## Reading a table of change in volume per atom and maximum gap near the Fermi level for point defects in crystals that contain lanthanum

Here we look at 13 point defects in crystals that contain lanthanum. For each one, the change in volume per atom and maximum gap near the Fermi level were computed with PBE, using VASP 6.6.1, and the results are collected in the table.

| crystal | crystal structure | defect | change in volume (%) | max. gap near the Fermi level (eV) |
|---|---|---|---|---|
| LaSc2AlO6 | R3 | Ga-doped, cell of 40 atoms | 0.711 | 4.060 |
| LaNbO4 | I4_1/a | Y-doped, cell of 24 atoms | -3.228 | 4.004 |
| LaCl3 | P6_3/m | Br-doped, cell of 24 atoms | 0.990 | 3.600 |
| La2O3 | P-3m1 | F-doped, +1% biaxial strain in the (0001) plane, cell of 30 atoms | 0.117 | 3.472 |
| La2AlGaO6 | R-3 | Hg-doped, cell of 40 atoms | 3.854 | 3.401 |
| LaVO4 | I4_1/amd | Sn-doped, cell of 36 atoms | 1.898 | 3.006 |
| La5YO9 | R3 | P-doped, cell of 30 atoms | 4.587 | 2.459 |
| LiLaSO | P4/nmm | 25% Hf | -5.505 | 2.398 |
| LaScAlBiO6 | R3 | Zn-doped, cell of 40 atoms | 1.348 | 2.282 |
| La2PbS4 | I-42d | Al-doped, cell of 28 atoms | 5.028 | 1.625 |
| CsLaS2 | R-3m | P-doped, cell of 28 atoms | 0.641 | 1.550 |
| LaSeBr | Pnma | 12.5% S | -1.623 | 1.454 |
| LaCuSeO | P4/nmm | P-doped, cell of 32 atoms | -0.397 | 1.447 |

The largest change in volume per atom belongs to Al-doped La2PbS4 (5.028 %), the smallest to LiLaSO with 25% Hf (-5.505 %). For maximum gap near the Fermi level and change in volume per atom, this table shows no clear relation.